Calculated density of states near the Fermi level, work function and surface energy of films that contain indium

The table lists the density of states near the Fermi level, work function and surface energy of 18 films that contain indium. All values were calculated with PBEsol in Quantum ESPRESSO.

| crystal | crystal structure | film | DOS within 0.2 eV of the Fermi level (states/eV per atom) | work function (eV) | surface energy (J/m²) |
|---|---|---|---|---|---|
| InBAsN(11-20) | R3m | 5.2 Å | 0.1 | 4.766 | 1.0 |
| GaIn2Sb2N(100) | I-4m2 | 8.2 Å | 0.2 | 4.144 | 0.4 |
| Ga2InTl3C3(10-10) | P-62m | 21.4 Å | 0.2 | 3.759 | 1.0 |
| NaInPtPb(110) | F-43m | 9.7 Å | 0.3 | 3.079 | 0.2 |
| GaInSe2(110) | P4/mmm | 5.7 Å | 0.3 | 4.451 | 0.2 |
| AlInCu(110) | Fmmm | 8.8 Å | 0.4 | 4.018 | 1.0 |
| InAg(11-20) | WC type | 11.1 Å | 0.4 | 4.058 | 0.6 |
| Li3GaIn(11-20) | R3m | 6.8 Å | 0.4 | 3.909 | 0.8 |
| GaIn(110) | CsCl type | 7.5 Å | 0.5 | 4.098 | 0.4 |
| In3NiPd(11-20) | P3m1 | 6.7 Å | 0.5 | 4.418 | 1.0 |
| InAgSeS(11-20) | R3m | 5.8 Å | 0.5 | 4.823 | 0.7 |
| ScInCu2(110) | Heusler | 11.2 Å | 0.5 | 4.109 | 1.5 |
| InP(001) | rock salt | 8.2 Å | 0.6 | 4.854 | 0.5 |
| InPt4Sb(010) | C2/m | 5.9 Å | 0.6 | 4.869 | 1.5 |
| MgZrInRu(110) | P4mm | 9.3 Å | 0.7 | 4.168 | 1.5 |
| Zr2InC(11-20) | P6_3/mmc | 8.3 Å | 0.8 | 3.144 | 2.2 |
| BaAl2In2(010) | Imm2 | 4.7 Å | 0.8 | 3.686 | 0.8 |
| Sc2In(10-10) | P6_3/mmc | 8.6 Å | 1.0 | 3.771 | 1.4 |

The largest work function in the table belongs to InPt4Sb(010), with 4.869 eV. The smallest belongs to NaInPtPb(110), with 3.079 eV. Sorting the crystals by work function does not put them in any clear order of density of states near the Fermi level. The work function is almost equal for GaIn2Sb2N(100) and MgZrInRu(110), at 4.144 eV and 4.168 eV. The density of states near the Fermi level is not. It is 0.2 states/eV per atom for GaIn2Sb2N(100) and 0.7 states/eV per atom for MgZrInRu(110).